GPAW was used with PBEsol to calculate the substitution energy and density of states near the Fermi level of the 12 point defects in crystals that contain molybdenum tabulated below.

```
crystal    crystal structure                      defect  substitution energy (eV)  DOS within 0.4 eV of the Fermi level (states/eV per atom)
MoB4                    Immm  Cd-doped, cell of 25 atoms                      4.06                                                       0.16
TaWMo2               Heusler  Ag-doped, cell of 32 atoms                      2.17                                                       0.55
AlMoSi                P3_212  In-doped, cell of 27 atoms                      1.66                                                       0.45
HfMoN2                 P-6m2   C-doped, cell of 36 atoms                      1.06                                                       0.26
Pt2MoSi3              Pmc2_1  Zn-doped, cell of 24 atoms                      1.01                                                       0.22
TiCoMo                  Ima2  Zn-doped, cell of 24 atoms                      0.91                                                       1.08
Hf2MoSiC4               P3m1   B-doped, cell of 32 atoms                      0.68                                                       0.29
W3MoSi8                 P2/m  Hf-doped, cell of 24 atoms                      0.40                                                       0.23
WMoN2               P6_3/mmc   C-doped, cell of 32 atoms                      0.35                                                       0.36
MoSiGe                  I4mm  Ta-doped, cell of 27 atoms                      0.23                                                       0.22
HfMo2            cubic Laves  Zr-doped, cell of 24 atoms                      0.08                                                       0.58
TiMoP2                  Imm2   S-doped, cell of 36 atoms                     -0.08                                                       0.31
```

Across the set, substitution energy ranges from -0.08 eV for S-doped TiMoP2 to 4.06 eV for Cd-doped MoB4. There is no discernible trend connecting density of states near the Fermi level with substitution energy in this set.

Every defect in this data set is neutral, and the energies assume that atoms are exchanged with the pure elements.